## Bulk modulus and Young's modulus of crystals of space group Cm from calculation

We calculated the bulk modulus and Young's modulus of 13 crystals of space group Cm with PET-OMat-S+D3(BJ) in UPET. The results are collected in the table.

| crystal | bulk modulus (GPa) | Young's modulus (GPa) |
|---|---|---|
| YSc2GaN4 | 176.0 | 254.27 |
| Al6SbAs3P2 | 73.5 | 98.13 |
| GaAsP2 | 55.1 | 97.68 |
| W2MoSe3S3 | 55.9 | 89.25 |
| WMoSe3S | 56.1 | 89.10 |
| W4TeSe7 | 54.0 | 86.59 |
| WMoTe4 | 50.0 | 82.82 |
| Sb4Te5Se | 33.0 | 46.04 |
| AlGa3Te2Se2 | 29.5 | 44.27 |
| Bi6Te3SeS5 | 31.0 | 40.58 |
| Bi4TeSe2S3 | 27.6 | 40.07 |
| ZnCd6Te6S | 42.4 | 37.25 |
| Bi2I5Br | 10.2 | 14.44 |

Crystals with a higher bulk modulus mostly have a higher Young's modulus as well. ZnCd6Te6S and AlGa3Te2Se2 run against this tendency. The bulk modulus is 42.4 GPa for ZnCd6Te6S and 29.5 GPa for AlGa3Te2Se2, but the Young's modulus of ZnCd6Te6S, 37.25 GPa, is lower than that of AlGa3Te2Se2, 44.27 GPa. WMoSe3S is also an exception: its bulk modulus is higher than that of GaAsP2 (56.1 GPa against 55.1 GPa), yet its Young's modulus is lower (89.10 GPa against 97.68 GPa).